# Films with (11-20) faces and their calculated mean nearest-neighbour distance, electron affinity and surface energy

The table lists the mean nearest-neighbour distance, electron affinity and surface energy of 9 films with (11-20) faces, calculated with PBE in VASP.

```json
[
  {"crystal": "WSiN2(11-20)", "crystal structure": "P3m1", "film": "4.3 Å", "mean nearest-neighbour distance (Å)": 1.838, "electron affinity (eV)": 4.1, "surface energy (J/m²)": 2.104},
  {"crystal": "ScInO3(11-20)", "crystal structure": "R3c", "film": "10.9 Å", "mean nearest-neighbour distance (Å)": 2.068, "electron affinity (eV)": 4.6, "surface energy (J/m²)": 1.249},
  {"crystal": "Al5AsP4(11-20)", "crystal structure": "R3m", "film": "7.8 Å", "mean nearest-neighbour distance (Å)": 2.358, "electron affinity (eV)": 4.3, "surface energy (J/m²)": 0.827},
  {"crystal": "ScZnInO4(11-20)", "crystal structure": "R3m", "film": "3.4 Å", "mean nearest-neighbour distance (Å)": 1.982, "electron affinity (eV)": 3.7, "surface energy (J/m²)": 0.792},
  {"crystal": "Al2PN(11-20)", "crystal structure": "R3m", "film": "5.2 Å", "mean nearest-neighbour distance (Å)": 1.978, "electron affinity (eV)": 4.4, "surface energy (J/m²)": 0.753},
  {"crystal": "Al2GaIn2Sb5(11-20)", "crystal structure": "R3m", "film": "9.0 Å", "mean nearest-neighbour distance (Å)": 2.736, "electron affinity (eV)": 3.9, "surface energy (J/m²)": 0.405},
  {"crystal": "SrCd2Sb2(11-20)", "crystal structure": "P-3m1", "film": "4.8 Å", "mean nearest-neighbour distance (Å)": 2.956, "electron affinity (eV)": 3.2, "surface energy (J/m²)": 0.392},
  {"crystal": "In2SbP(11-20)", "crystal structure": "P3m1", "film": "8.9 Å", "mean nearest-neighbour distance (Å)": 2.629, "electron affinity (eV)": 3.9, "surface energy (J/m²)": 0.289},
  {"crystal": "ZnCdTe2(11-20)", "crystal structure": "P3m1", "film": "6.8 Å", "mean nearest-neighbour distance (Å)": 2.680, "electron affinity (eV)": 3.6, "surface energy (J/m²)": 0.174}
]
```

The electron affinity ranges from 3.2 eV for SrCd2Sb2(11-20) to 4.6 eV for ScInO3(11-20). As a rule, though not without exception, the crystals with a higher surface energy also show a larger electron affinity. The tendency does not hold for WSiN2(11-20) compared with Al2PN(11-20). Although the surface energy of WSiN2(11-20) is higher, 2.104 J/m² as opposed to 0.753 J/m², its electron affinity of 4.1 eV is smaller than the 4.4 eV of Al2PN(11-20). Of the crystals listed, 3 contain antimony. Their mean electron affinity is 3.7 eV, while that of the others is 4.1 eV.